Calculated electron affinity, ionisation energy and band gap for films that contain germanium

The numbers in this table are calculated, not measured: electron affinity, ionisation energy and band gap for 6 films that contain germanium, from LDA runs in GPAW 26.7.0. All geometries had been relaxed with PBE before this step.

| crystal | crystal structure | film | electron affinity (eV) | ionisation energy (eV) | band gap (eV) |
|---|---|---|---|---|---|
| MgGeO3(0001) | R-3 | 18.6 Å | 2.75 | 6.20 | 3.456 |
| SiGe(110) | zinc blende | 11.9 Å, H-capped | 3.68 | 4.60 | 0.918 |
| ZnGeP2(110) | I-42d | 3.9 Å | 4.65 | 5.91 | 1.267 |
| SiGeO4(100) | P-42_1m | 6.5 Å | 5.81 | 8.57 | 2.765 |
| GeO2(0001) | P3_221 | 7.7 Å | 6.01 | 8.52 | 2.508 |
| GeSnO4(110) | I4_1md | 9.4 Å | 6.86 | 8.25 | 1.383 |

On the whole, crystals with a higher ionisation energy also have a larger band gap, though not every pair follows this. Compare GeO2(0001) with MgGeO3(0001): ionisation energy is 8.52 eV and 6.20 eV, band gap is 2.508 eV and 3.456 eV. So GeO2(0001) has the higher ionisation energy but the smaller band gap.